Computed minimum direct gap, electron affinity and ionisation energy of selected films with (11-20) faces

The table lists the minimum direct gap, electron affinity and ionisation energy of 17 films with (11-20) faces. All values were calculated with PBE+D3 in CP2K. Structures were not relaxed in this step. They had been relaxed beforehand with PBEsol.

| crystal | crystal structure | film | minimum direct gap (eV) | electron affinity (eV) | ionisation energy (eV) |
|---|---|---|---|---|---|
| AlInO3(11-20) | R3c | 7.7 Å | 1.81 | 4.9 | 6.694 |
| CsBrF6(11-20) | R-3 | 8.0 Å | 3.99 | 4.4 | 8.346 |
| Hg2SeS(11-20) | P3m1 | 6.4 Å | 1.30 | 4.4 | 5.655 |
| AlGa2As3(11-20) | P3m1 | 10.1 Å | 1.16 | 4.3 | 5.061 |
| InAlN2(11-20) | P3m1 | 6.6 Å | 1.22 | 4.2 | 5.460 |
| Al2SbAs(11-20) | P3m1 | 10.4 Å | 1.34 | 4.0 | 5.050 |
| Ga4InSb5(11-20) | R3m | 8.8 Å | 0.97 | 3.9 | 4.493 |
| GaIn4As2P3(11-20) | R3m | 8.3 Å | 1.19 | 3.9 | 5.099 |
| Al2InP3(11-20) | P3m1 | 4.0 Å | 2.30 | 3.9 | 6.077 |
| AlGaBi2(11-20) | P3m1 | 8.9 Å | 0.81 | 3.8 | 4.428 |
| GaIn4As3P2(11-20) | R3m | 4.2 Å | 1.80 | 3.6 | 5.240 |
| Mg2ZnS3(11-20) | P-3m1 | 3.6 Å | 2.03 | 3.5 | 5.546 |
| AlGaAsN(11-20) | R3m | 3.6 Å | 2.42 | 3.4 | 5.648 |
| Mg2ZnO3(11-20) | P-3m1 | 9.0 Å | 1.36 | 3.3 | 4.693 |
| SiGe3Sn2(11-20) | P3m1 | 8.4 Å, H-capped | 1.18 | 3.3 | 4.244 |
| ZnS(11-20) | R3m | 7.6 Å | 2.75 | 3.3 | 6.010 |
| CaLiAlF6(11-20) | P312 | 7.5 Å | 6.26 | 2.3 | 8.589 |

CaLiAlF6(11-20) has the largest minimum direct gap of the table, 6.26 eV. AlGaBi2(11-20) has the smallest, 0.81 eV. Crystals with a larger minimum direct gap mostly have a higher ionisation energy as well. An exception appears with GaIn4As3P2(11-20) and Hg2SeS(11-20). With 1.80 eV, GaIn4As3P2(11-20) has the larger minimum direct gap, while Hg2SeS(11-20) has 1.30 eV. The ionisation energy of GaIn4As3P2(11-20), 5.240 eV, is lower than the 5.655 eV of Hg2SeS(11-20). A further counterexample is AlGaAsN(11-20) compared with AlInO3(11-20). The minimum direct gap of AlGaAsN(11-20) is 2.42 eV. The minimum direct gap of AlInO3(11-20) is 1.81 eV. Even so, the ionisation energy of AlGaAsN(11-20) is lower: 5.648 eV for AlGaAsN(11-20) against 6.694 eV for AlInO3(11-20).